## Survey of volume per atom, effective hole mass and effective electron mass across crystals that contain magnesium

This table gives the volume per atom, effective hole mass and effective electron mass of 8 crystals that contain magnesium. The values are results of calculations with SOGGA in VASP.

```
crystal,volume per atom (Å³),hole mass (mₑ),electron mass (mₑ)
MgBe3Se4 (P-43m),18.9,0.423,0.404
MgCdO2 (P4/nmm),11.4,0.707,0.213
Mg3BeSe4 (P-43m),23.4,0.510,0.187
MgZn2SeS2 (I-4m2),21.2,0.407,0.167
CaMgGaAgSe4 (I-4),26.8,1.934,0.162
Mg2AlCuSe4 (I-42m),23.5,0.576,0.146
Mg2GaAgSe4 (I-42m),25.0,0.403,0.134
Mg2Zn3TeSe4 (R3m),24.8,0.392,0.115
```

An inverse trend is visible. Crystals with a larger volume per atom mostly show a smaller effective electron mass. Not every pair follows this. CaMgGaAgSe4 has a volume per atom of 26.8 Å³, and Mg2Zn3TeSe4 one of 24.8 Å³. The effective electron mass of CaMgGaAgSe4 is larger, however, at 0.162 mₑ compared with 0.115 mₑ. Of all entries, CaMgGaAgSe4 has the largest volume per atom (26.8 Å³). At the other end stands MgCdO2, with 11.4 Å³.